For 16 crystals that contain gold, the table gives densities. The values come from r2SCAN+SOC calculations run in the unnamed plane-wave code. The mean atomic mass follows directly from each formula and is not a result of the calculations.

```
crystal,structure,density (g/cm³),mean atomic mass (u)
LiAuSe,P6_3/mmc,7.75,94.3
AuSi,NiAs type,10.53,112.5
AlCu5Au2,I4/mmm,11.54,92.3
GaAuS2,I-42d,6.53,82.7
In2AuSb3,P-3m1,8.22,132.0
In2AgAuS4,I-4,5.66,82.8
AuSn,NiAs type,11.50,157.8
Au2Ge,I4_1/amd,13.27,155.5
InAu2Bi,P-6m2,12.40,179.4
V5Au,Cmmm,9.07,75.3
LiAu,CsCl type,11.67,102.0
HfAu7Pt,Imm2,18.54,194.7
AgAu,Pmmn,14.61,152.4
InAu6Sn,P-6m2,15.46,176.9
Au4GePb,I-4m2,14.45,178.0
Li2AuP,P6_3/mmc,6.61,60.5
```

- On the whole, mean atomic mass follows density: where the density is higher, the mean atomic mass tends to be higher.
- The trend does not hold for AlCu5Au2 and In2AuSb3. Although the density of AlCu5Au2 is higher (11.54 g/cm³ versus 8.22 g/cm³), its mean atomic mass is lower (92.3 u versus 132.0 u).
- In2AuSb3 has heavier atoms than AlCu5Au2, yet it is less dense because they take up more room, with a volume per atom of 26.7 Å³ against 13.3 Å³. Density is mean atomic mass over volume per atom, so the extra volume outweighs the extra mass.
- The highest density in the table belongs to HfAu7Pt, at 18.54 g/cm³, and the lowest to In2AgAuS4, at 5.66 g/cm³.